Using PBEsol in Quantum ESPRESSO, surface energy, mean nearest-neighbour distance and minimum direct gap were calculated for 9 films with (110) faces, and the table gives the results.

```
crystal        crystal structure    film  surface energy (J/m²)  mean nearest-neighbour distance (Å)  minimum direct gap (eV)
YN(110)                rock salt  10.3 Å                    2.3                               2.2674                    0.553
BaTe(110)              rock salt  19.7 Å                    0.6                               3.4106                    1.236
Cd2SeS(110)               P4/mmm   5.5 Å                    0.3                               2.6545                    1.553
GaN(110)             zinc blende  11.1 Å                    2.0                               1.9134                    1.620
ZnTe(110)            zinc blende  10.7 Å                    0.3                               2.5951                    1.714
TaNO(110)                 P2_1/c  10.5 Å                    1.8                               1.9885                    1.741
SrO(110)               rock salt   7.2 Å                    1.2                               2.3631                    1.952
Ga2InAs3(110)             Cmc2_1   4.0 Å                    0.5                               2.4348                    1.986
YNbO4(110)                  C2/c   9.5 Å                    1.1                               1.9433                    3.461
```

The surface energy and the mean nearest-neighbour distance tend to move in opposite directions: a crystal whose surface energy is higher usually has a smaller mean nearest-neighbour distance. YN(110) runs against this: its surface energy is higher than that of YNbO4(110) (2.3 J/m² against 1.1 J/m²), yet its mean nearest-neighbour distance, 2.2674 Å, is larger than the 1.9433 Å of YNbO4(110).